**Band gaps of crystals that contain strontium**

The table lists the band gaps of 8 crystals that contain strontium. The values were calculated with LAK in VASP 6.6.1. The calculations used structures relaxed beforehand with PBEsol. Unlike the other values, the mean atomic mass follows directly from the formula.

```
crystal	band gap (eV)	mean atomic mass (u)
BaSrHf2O6 (Cmmm)	4.4	68
Sr2ZrHfO6 (P4/mbm)	4.6	54
SrSiGePbO6 (Pmmm)	1.4	49
Sr2ZrSnO6 (P4/mmm)	3.8	48
SrNbO3 (cubic perovskite)	0.0	46
Sr2TiNbO6 (P4/mmm)	0.0	41
Sr2ZrTiO6 (Fm-3m)	3.1	41
SrLi9Co2 (P6/mmm)	0.0	22
```

Averaged over the 3 crystals that contain zirconium, the band gap is 3.8 eV. Averaged over the others, it is 1.2 eV. The band gap and the mean atomic mass tend to rise together. A larger band gap usually goes with a higher mean atomic mass. The tendency does not hold for Sr2ZrTiO6 and SrNbO3. The band gap of Sr2ZrTiO6 is larger: 3.1 eV against 0.0 eV. But its mean atomic mass is lower: 41 u against 46 u.